This exercise uses 14 crystals of three elements. Their density, volume per atom and Poisson's ratio come from calculations with MACE-MPA-0 in MACE 0.3.16. Unlike the other values, the mean atomic mass follows directly from the formula.

```
crystal   structure  density (g/cm³)  mean atomic mass (u)  volume per atom (Å³)  Poisson's ratio
LuMnHg2      P4/mmm           12.353                 157.8                21.208           0.3127
GdLuIn2     Heusler            8.796                 140.5                26.516           0.4074
BeHg2Te3       P3m1            6.857                 132.2                32.006           0.3330
FeCo2Pt      P4/mmm           12.123                  92.2                12.629           0.2981
FeNi2Pt          Pm           12.179                  92.1                12.554           0.3009
Gd2AsO2      I4/mmm            7.390                  84.3                18.939           0.4234
In8AsP7          R3            5.063                  75.6                24.809           0.2961
SrCuGe3        Fmm2            5.903                  73.8                20.763           0.3503
Eu3CoO4       Pm-3m            8.038                  72.4                14.948           0.2376
BaHfAl4       F-43m            5.657                  70.6                20.732           0.2916
Hf2ZnO5        Cmcm            7.579                  62.8                13.758           0.3256
TaNb3O8        Pmmm            6.670                  49.0                12.192           0.3576
ScInN2         C2/m            6.386                  46.9                12.207           0.2471
NiCu3O4        Fmmm            5.891                  39.2                11.041           0.3884
```

Sort the crystals by mean atomic mass. The Poisson's ratio then rises and falls without a clear trend. SrCuGe3 and Eu3CoO4 are almost alike in mean atomic mass, with 73.8 u and 72.4 u. In Poisson's ratio they are clearly apart, with 0.3503 and 0.2376.